Calculations with PBEsol+DMFT in w2dynamics 1.1.5 on the bands of Quantum ESPRESSO 7.5 yield the maximum instantaneous d-shell moment, quasiparticle mass enhancement and maximum lasting d-shell moment of 8 crystals of space group C2, which the table collects. All structures used here had first been relaxed with r2SCAN. The calculations assume a paramagnet at 600 K.

| crystal | max. instantaneous moment of a d shell (μB) | mass enhancement | max. lasting moment of a d shell (μB) |
|---|---|---|---|
| CuAsN2 | 0.3 | 1.000 | 0.008 |
| TiTaSi3Ge | 1.6 | 1.050 | 0.064 |
| HfTiSi3Ge | 1.6 | 1.059 | 0.043 |
| ZrTiSi3Ge | 1.6 | 1.059 | 0.107 |
| W2Mo4Si3 | 1.8 | 1.075 | 0.090 |
| TiNbSi3Ge | 1.7 | 1.078 | 0.037 |
| Ga4Co6Ge3Sn | 1.4 | 1.419 | 0.247 |
| Ga4Co6GeSn3 | 1.4 | 1.504 | 0.289 |

The largest quasiparticle mass enhancement in the table belongs to Ga4Co6GeSn3, the smallest quasiparticle mass enhancement to CuAsN2. Crystals with a larger quasiparticle mass enhancement tend to have a larger maximum lasting d-shell moment as well, though not without exception. The tendency does not hold for TiNbSi3Ge and ZrTiSi3Ge. Although TiNbSi3Ge has a larger quasiparticle mass enhancement (1.078, compared with 1.059), its maximum lasting d-shell moment is smaller: 0.037 μB against 0.107 μB. Taking the 5 crystals that contain silicon as a group, their mean quasiparticle mass enhancement is 1.064, against 1.308 for all others.